# Effective electron mass and minimum direct gap calculated for crystals of four elements

The 10 crystals of four elements in the table below were treated with PBE in VASP 6.6.1, and their calculated effective electron mass and minimum direct gap are listed.

| crystal | electron mass (mₑ) | minimum direct gap (eV) |
|---|---|---|
| LuScTa2O8 (P2) | 1.83 | 4.102 |
| SiGeCO6 (P2) | 0.66 | 4.229 |
| LaLuMgO4 (I4mm) | 0.57 | 3.049 |
| Pt2Sn2SeS7 (Cm) | 0.45 | 1.083 |
| YAl6InO12 (P1) | 0.37 | 3.636 |
| YSc6InN8 (C2/m) | 0.28 | 0.427 |
| ZnAlInO4 (Imma) | 0.24 | 2.001 |
| YScIn2N4 (Fmmm) | 0.19 | 1.323 |
| YAl3In4N8 (Cm) | 0.15 | 0.884 |
| Al3Ga2InSb6 (C2) | 0.03 | 0.360 |

Values of the minimum direct gap range from 0.360 eV for Al3Ga2InSb6 to 4.229 eV for SiGeCO6. The minimum direct gap and the effective electron mass broadly increase together across the table. ZnAlInO4 and Pt2Sn2SeS7 depart from this pattern: with 2.001 eV against 1.083 eV, ZnAlInO4 has the larger minimum direct gap, yet its effective electron mass of 0.24 mₑ is smaller than the 0.45 mₑ found for Pt2Sn2SeS7. Averaged over the 5 crystals that contain oxygen, the minimum direct gap is 3.403 eV. For the other crystals the mean is 0.815 eV.

Whether all of these crystals can be prepared is not something the present calculations can decide, and several exist only on paper.